**Calculated values of band gap, ionisation energy and mean nearest-neighbour distance for a set of films that contain oxygen**

Here you will find 11 films that contain oxygen together with their band gap, ionisation energy and mean nearest-neighbour distance. Every value comes from a PBEsol calculation run in SIESTA 5.4.2.

```
crystal        crystal structure                     film  band gap (eV)  ionisation energy (eV)  mean nearest-neighbour distance (Å)
Na3AgO2(111)                   –  13 Å, Ag at the surface          0.208                    4.26                                 2.39
CdPdO2(110)                 Pmna                    3.5 Å          0.626                    5.50                                 2.00
ZnO(001)               rock salt                    6.4 Å          1.013                    5.10                                 2.11
In2O3(0001)                 R-3c                    4.9 Å          1.313                    5.79                                 2.05
ZnCdO2(11-20)                R3m                    3.4 Å          1.732                    5.57                                 1.91
Bi2O3(010)                P2_1/c                   12.1 Å          1.857                    4.95                                 2.19
TiO2(100)               P4_2/mnm                    6.9 Å          2.106                    7.68                                 1.87
HfO2(010)                 P2_1/c                   10.3 Å          2.261                    3.48                                 2.02
GeO2(0001)                P3_221                    7.6 Å          2.544                    8.07                                 1.78
Ta2O5(001)                  C2/c                    5.4 Å          2.604                    7.35                                 1.83
ZrHfO4(100)                I-4m2                    8.1 Å          3.835                    6.63                                 1.99
```

At the upper end of the ionisation energy range is GeO2(0001), with 8.07 eV. At the lower end is HfO2(010), with 3.48 eV. There is a general trend in the table for the ionisation energy to be lower where the mean nearest-neighbour distance is larger.

An example that goes the other way: the mean nearest-neighbour distance of ZnO(001) (2.11 Å) is larger than that of HfO2(010) (2.02 Å), and still ZnO(001) has a higher ionisation energy, 5.10 eV compared with 3.48 eV. The same happens with In2O3(0001) and CdPdO2(110). Although In2O3(0001) has a larger mean nearest-neighbour distance than CdPdO2(110) (2.05 Å versus 2.00 Å), its ionisation energy of 5.79 eV is higher than that of CdPdO2(110), which is 5.50 eV. Although CdPdO2(110) and HfO2(010) match closely in mean nearest-neighbour distance, at 2.00 Å and 2.02 Å, they differ clearly in ionisation energy, at 5.50 eV and 3.48 eV.